Worked example: formation energy and maximum zone-centre phonon frequency without LO shift of crystals of space group I-4m2

The table below lists the calculated formation energy and maximum zone-centre phonon frequency without LO shift of 14 crystals of space group I-4m2, obtained with PET-MAD-S 1.6 in UPET 0.3.1. Only the mean atomic mass was obtained without calculation, simply from the formula.

```
crystal     mean atomic mass (u)  formation energy (eV/atom)  max. phonon at Γ, no LO shift (cm⁻¹)
KAlF4                       23.7                      −3.534                                786.93
YAlGa2N4                    38.9                      −0.753                                716.48
YAl2InN4                    39.2                      −0.989                                661.07
TiSiN                       30.0                      −0.591                                657.97
KGaF4                       30.8                      −2.926                                626.49
Ga2InB2As5                  65.0                      −0.079                                588.69
HfTi2MoN4                   53.3                      −1.528                                567.87
ZrTiNb2N4                   47.6                      −1.534                                553.64
KInF4                       38.3                      −2.779                                536.54
Be2Cd3Se4S                  70.3                      −0.789                                515.21
Al2GaBiAs2                  80.4                      −0.304                                345.49
GaSb2AsP2                   75.0                       0.205                                322.73
Zn4PbS5                     62.9                      −0.860                                321.16
In5Sb4As                   113.6                      −0.255                                199.89
```

The maximum zone-centre phonon frequency without LO shift ranges from 199.89 cm⁻¹ for In5Sb4As up to 786.93 cm⁻¹ for KAlF4. If the rows are compared pairwise, the one with the higher mean atomic mass usually has the lower maximum zone-centre phonon frequency without LO shift. Ga2InB2As5 runs against this trend. Its mean atomic mass is higher than that of KInF4 (65.0 u against 38.3 u), yet its maximum zone-centre phonon frequency without LO shift is higher (588.69 cm⁻¹ against 536.54 cm⁻¹). Another exception appears with YAlGa2N4 and TiSiN: YAlGa2N4 has the higher mean atomic mass (38.9 u against 30.0 u), yet its maximum zone-centre phonon frequency without LO shift is higher than that of TiSiN (716.48 cm⁻¹ against 657.97 cm⁻¹). Among the crystals, 4 contain arsenic. Their mean maximum zone-centre phonon frequency without LO shift is 364.20 cm⁻¹, while that of the others is 594.34 cm⁻¹. Consider the series KAlF4 786.93 cm⁻¹, KGaF4 626.49 cm⁻¹, KInF4 536.54 cm⁻¹. One element is replaced by the next heavier member of its group each time, and each step lowers the maximum zone-centre phonon frequency without LO shift. Whether every one of these crystals can actually be made is not shown by such calculations. Some exist only on paper.